The table lists the density and volume per atom of 18 crystals that contain tellurium, calculated with PBE in VASP. We obtain the mean atomic mass from the formula, not from the calculations.

| crystal | structure | density (g/cm³) | volume per atom (Å³) | mean atomic mass (u) |
|---|---|---|---|---|
| ZnPbTe2 | I4/mcm | 7.558 | 28.989 | 132 |
| Hg4TeSeS2 | P3m1 | 7.336 | 30.359 | 134 |
| SnPbTeSe | P1 | 6.805 | 32.484 | 133 |
| GeSb2Te4 | C2/m | 6.454 | 30.380 | 118 |
| GaInTe2 | P2/m | 6.387 | 28.584 | 110 |
| SnTe | rock salt | 6.205 | 32.960 | 123 |
| Sc3Zr3FeTe2 | Amm2 | 6.186 | 21.463 | 80 |
| Cd2HgTe3 | C222 | 6.137 | 36.447 | 135 |
| Mg2Hg3Te4Se | R3m | 5.957 | 34.556 | 124 |
| Pb2TeS | P-4m2 | 5.634 | 42.299 | 144 |
| Zn3Te2Se | I-4m2 | 5.341 | 27.477 | 88 |
| CrCdTe2 | R3m | 5.240 | 33.245 | 105 |
| Zn4TeSeS2 | Cm | 4.769 | 23.166 | 67 |
| CaZnCdTe3 | P3m1 | 4.548 | 36.549 | 100 |
| AlGaIn2Te2S2 | C2 | 4.471 | 29.975 | 81 |
| Mg3PbTe2Se2 | Pm | 4.343 | 33.135 | 87 |
| P2TeO8 | Pnnm | 3.710 | 12.922 | 29 |
| Li2Mg3As2Te | P4/mmm | 3.667 | 20.619 | 46 |

P2TeO8 shows the smallest volume per atom, 12.922 Å³, and Pb2TeS the largest, 42.299 Å³. The table shows a tendency for the volume per atom to increase with the mean atomic mass. Hg4TeSeS2 and CaZnCdTe3 go against this tendency: Hg4TeSeS2 has the higher mean atomic mass (134 u against 100 u), yet its volume per atom is smaller (30.359 Å³ against 36.549 Å³).